## Table of density of states near the Fermi level and Fermi velocity for crystals that contain tellurium

We calculated the density of states near the Fermi level and Fermi velocity of 8 crystals that contain tellurium with PBE. The calculations were run in GPAW 26.7.0. The results are in the table. The relaxation of the structures was done beforehand, with PBEsol. The mean atomic mass is fixed by the formula. The calculations do not change it.

```
crystal           mean atomic mass (u)  DOS within 0.2 eV of the Fermi level (states/eV per atom)  mean Fermi velocity (×10⁵ m/s)
CoNiTe2 (R-3m)                      93                                                      0.879                            4.36
AuBiTe2 (R3m)                      165                                                      0.575                            6.60
TlSbTe2 (P4/mmm)                   145                                                      0.572                            7.59
PtTe (rock salt)                   161                                                      0.519                           11.37
GeBiTe2 (P2/m)                     134                                                      0.501                            7.77
HgPbTe2 (R-3m)                     166                                                      0.336                            6.81
Cd2TeS (R-3m)                       96                                                      0.251                            5.17
CdSnTeSe (R3m)                     109                                                      0.174                            5.13
```

The density of states near the Fermi level is highest for CoNiTe2, at 0.879 states/eV per atom. It is lowest for CdSnTeSe, at 0.174 states/eV per atom. For these crystals, the mean atomic mass does not follow the density of states near the Fermi level in any clear way.